## Calculated outward shift of the neighbours and defect formation energy for point defects in crystals that contain tin

Below you'll find 13 point defects in crystals that contain tin with their outward shift of the neighbours and defect formation energy. These are calculated values. The method was r2SCAN, run in the unnamed code.

<table>
<tr><th>crystal</th><th>crystal structure</th><th>defect</th><th>mean outward shift of neighbours (Å)</th><th>defect formation energy (eV)</th></tr>
<tr><td>Si6GeSnO16</td><td>C2</td><td>O vacancy (site 3 of 8), cell of 23 atoms</td><td>-0.3</td><td>4.059</td></tr>
<tr><td>Si7Ge4Sn</td><td>Cm</td><td>Ge vacancy (site 1 of 4), cell of 23 atoms</td><td>-0.2</td><td>1.924</td></tr>
<tr><td>Si2GeSnO8</td><td>Cmmm</td><td>O vacancy (next to 1 O, 2 Si and 1 Sn), cell of 23 atoms</td><td>-0.2</td><td>4.150</td></tr>
<tr><td>Zr2Sn2SeS7</td><td>Cm</td><td>Zr vacancy (next to 5 S and 1 Se), cell of 23 atoms</td><td>-0.2</td><td>6.436</td></tr>
<tr><td>CuAuSn2</td><td>P-6m2</td><td>Cu-on-Au antisite, cell of 32 atoms</td><td>-0.1</td><td>0.409</td></tr>
<tr><td>Si2GeSn</td><td>P3m1</td><td>Si-on-Ge antisite, cell of 36 atoms</td><td>0.0</td><td>0.050</td></tr>
<tr><td>Nb3Sn</td><td>Pm-3n</td><td>Sn vacancy, cell of 31 atoms</td><td>0.0</td><td>4.704</td></tr>
<tr><td>Si6GeSnC6</td><td>R3m</td><td>C vacancy (site 5 of 6), cell of 41 atoms</td><td>0.0</td><td>3.656</td></tr>
<tr><td>GeSnO4</td><td>P2/c</td><td>Sn vacancy, cell of 23 atoms</td><td>0.0</td><td>11.669</td></tr>
<tr><td>SiGeSn</td><td>P3m1</td><td>Ge-on-Si antisite (next to 3 Ge and 1 Sn), cell of 24 atoms</td><td>0.0</td><td>-0.216</td></tr>
<tr><td>GeSn4C3</td><td>R3m</td><td>Sn-on-Ge antisite, cell of 32 atoms</td><td>0.1</td><td>1.090</td></tr>
<tr><td>Sn2TeS3</td><td>Ima2</td><td>S vacancy (site 2 of 2), cell of 23 atoms</td><td>0.1</td><td>1.494</td></tr>
<tr><td>CdSnO3</td><td>R32</td><td>Sn vacancy, cell of 29 atoms</td><td>0.2</td><td>11.118</td></tr>
</table>

The defect formation energy ranges from -0.216 eV for the Ge-on-Si antisite in SiGeSn to 11.669 eV for the Sn vacancy in GeSnO4. Knowing the outward shift of the neighbours of a crystal here tells you little about its defect formation energy. Averaged over the 4 crystals that contain oxygen, the defect formation energy is 7.749 eV. For the rest it is 2.172 eV. The defects carry no charge. Their energies count atoms as exchanged with the pure elements.